Band gaps for a set of crystals that contain lithium

The band gaps of 7 crystals that contain lithium were computed with r2SCAN in GPAW 26.7.0. The table collects the results. We took the structures from earlier relaxations with rev-vdW-DF2. Mean atomic masses are taken from the formulas, not from the calculations.

| crystal | band gap (eV) | mean atomic mass (u) |
|---|---|---|
| LiPO2 (P4mm) | 0.9 | 17.5 |
| LiC12 (P6/mmm) | 0.0 | 11.6 |
| LiBiO2 (P4mm) | 1.8 | 62.0 |
| LiAgReI6 (R3) | 0.9 | 118.0 |
| LiTaAuCl6 (R3) | 0.0 | 66.4 |
| LiAsO2 (P4mm) | 1.5 | 28.5 |
| LiSbO2 (P4mm) | 1.6 | 40.2 |

Going down the group, the band gap grows step by step: LiPO2 0.9 eV, LiAsO2 1.5 eV, LiSbO2 1.6 eV, LiBiO2 1.8 eV. No clear relation between the band gap and the mean atomic mass is apparent in these data. The mean band gap is 1.4 eV over the 4 crystals that contain oxygen and 0.3 eV over the remaining ones.